Change in volume per atom, substitution energy and distance to the site's neighbours in a set of silver-doped crystals

Listed below are 15 silver-doped crystals together with their change in volume per atom, substitution energy and distance to the site's neighbours, each obtained from a SevenNet-l3i5 calculation in SevenNet.

| crystal | crystal structure | defect | change in volume (%) | substitution energy (eV) | mean distance to neighbours (Å) |
|---|---|---|---|---|---|
| SiO2 | P4_2/mnm | Ag-doped, cell of 24 atoms | 6.895 | 10.7 | 2.02 |
| AlCuIr | Pmmm | Ag-doped, cell of 24 atoms | 1.912 | 0.3 | 2.89 |
| Al2Ru | I4/mmm | Ag-doped, −0.5% biaxial strain in the (001) plane, cell of 27 atoms | 1.645 | 2.2 | 2.83 |
| GaCuTe2 | R-3m | Ag-doped, cell of 28 atoms | 1.606 | -0.1 | 2.92 |
| ZnCdTe2 | R3m | Ag-doped, cell of 28 atoms | 1.044 | 0.7 | 2.84 |
| MgB2 | P6/mmm | Ag-doped, cell of 72 atoms | 0.524 | 1.8 | 2.54 |
| MgIn2S4 | spinel | Ag-doped, cell of 28 atoms | 0.366 | 2.6 | 2.54 |
| AuSb2 | Pa-3 | Ag-doped, cell of 24 atoms | 0.177 | 0.5 | 2.85 |
| TlBi2 | P6/mmm | Ag-doped, cell of 36 atoms | -0.528 | 0.6 | 3.64 |
| ZnCdSi2As4 | I-4 | Ag-doped, cell of 40 atoms | -0.542 | 0.7 | 2.60 |
| SrF2 | fluorite | Ag-doped, cell of 24 atoms | -0.798 | 9.1 | 2.47 |
| Mg | hcp | Ag-doped, cell of 36 atoms | -1.277 | -0.4 | 3.12 |
| Bi | R-3m | Ag-doped, cell of 32 atoms | -1.598 | 0.6 | 3.16 |
| Ca2Sn | Pnma | Ag-doped, cell of 24 atoms | -2.276 | 0.7 | 3.13 |
| YMg | CsCl type | Ag-doped, cell of 32 atoms | -2.315 | 0.2 | 3.07 |

The largest distance to the site's neighbours in the table belongs to Ag-doped TlBi2 (3.64 Å). The smallest distance to the site's neighbours belongs to Ag-doped SiO2 (2.02 Å). On balance, a larger distance to the site's neighbours goes with a lower substitution energy in this set. An exception is Ag-doped TlBi2 compared with Ag-doped GaCuTe2: although the distance to the site's neighbours of Ag-doped TlBi2 is larger (3.64 Å against 2.92 Å), its substitution energy is higher (0.6 eV against -0.1 eV).

The defects considered carry no charge. Their energies assume that atoms are exchanged with the pure elements.